Computed band gap, density and lattice parameter a of crystals of space group R3m that contain tellurium

This file holds band gap, density and lattice parameter a for 8 crystals of space group R3m that contain tellurium. The values come from SCAN calculations run in VASP. Unlike the other values, the mean atomic mass does not come from the calculations. It is fixed by the formula.

| crystal | band gap (eV) | density (g/cm³) | a (Å) | mean atomic mass (u) |
|---|---|---|---|---|
| Ge2TeSe | 0.595 | 5.9 | 4.0668 | 88.0 |
| Zn2TeSe | 0.964 | 5.5 | 4.1578 | 84.3 |
| GeTe | 0.432 | 6.2 | 4.1752 | 100.1 |
| Be2Cd2Te3Se | 1.218 | 5.4 | 4.2105 | 88.1 |
| Mg2TeSe | 2.324 | 3.6 | 4.3717 | 63.8 |
| Zn2Cd2Te3Se | 0.870 | 5.7 | 4.3818 | 102.2 |
| Mg2Cd2Te3Se | 1.071 | 4.7 | 4.5182 | 91.9 |
| Ca2TeSe | 2.971 | 3.0 | 4.7872 | 71.7 |

Sorting by lattice parameter a roughly reverses the order by density. Crystals with a larger lattice parameter a mostly have a lower density. Compare Zn2Cd2Te3Se and Be2Cd2Te3Se. Zn2Cd2Te3Se has the larger lattice parameter a, 4.3818 Å against 4.2105 Å. But its density is higher, 5.7 g/cm³ against 5.4 g/cm³.